## Calculated volume per atom, density and formation energy of crystals that contain titanium

Each of the 17 crystals that contain titanium in this table comes with its volume per atom, density and formation energy, as calculated with PBEsol in the unnamed plane-wave code.

| crystal | volume per atom (Å³) | density (g/cm³) | formation energy (eV/atom) |
|---|---|---|---|
| TiAu7Pt (Imm2) | 16.629 | 18.0 | -0.1449 |
| TiCdCo6C2 (P4/mmm) | 10.430 | 8.6 | -0.1647 |
| TiMo3C3N (P3m1) | 10.162 | 7.9 | -0.2919 |
| TiPt8 (I4/mmm) | 14.894 | 19.9 | -0.4657 |
| TiVWSi6 (P2) | 13.170 | 6.3 | -0.5688 |
| TiZnCu2Se2S2 (Ama2) | 19.747 | 4.9 | -0.5970 |
| TiW3N4 (P-6m2) | 9.836 | 13.8 | -0.7543 |
| Ti4VC5 (R-3m) | 9.635 | 5.2 | -0.8544 |
| TiB (I4_1/amd) | 10.363 | 4.7 | -0.8651 |
| Ti3SiC2 (P6_3/mmc) | 11.744 | 4.6 | -0.9301 |
| HfTiMo2N4 (P2/m) | 10.168 | 9.7 | -1.1083 |
| Hf3Ti4N7 (C2/m) | 10.293 | 9.5 | -1.8761 |
| Ti2Si3SnO12 (P1) | 15.468 | 2.9 | -2.6457 |
| Ba2TiSnO6 (Pmm2) | 13.364 | 6.7 | -2.7627 |
| SrHfTiSnO6 (Pmm2) | 13.197 | 6.7 | -2.8698 |
| Ba2TiSiO6 (Fm-3m) | 11.553 | 6.4 | -3.0024 |
| BaCaTi2O6 (P4/mmm) | 11.926 | 5.1 | -3.2026 |

No crystal in the table exceeds the volume per atom of TiZnCu2Se2S2, at 19.747 Å³, and none falls below that of Ti4VC5, at 9.635 Å³. In this table, volume per atom and density show no clear connection.

A handy rule links these quantities. Density equals the mean atomic mass over the volume per atom, and if the mass is in u and the volume in Å³, a factor of 1.6605 converts the result to g/cm³. On average, the volume per atom is 10.115 Å³ for the 4 crystals that contain nitrogen and 13.240 Å³ for the others.

Not all of these crystals are necessarily real. Calculations of this kind do not show which ones can be made, and a few exist only on paper.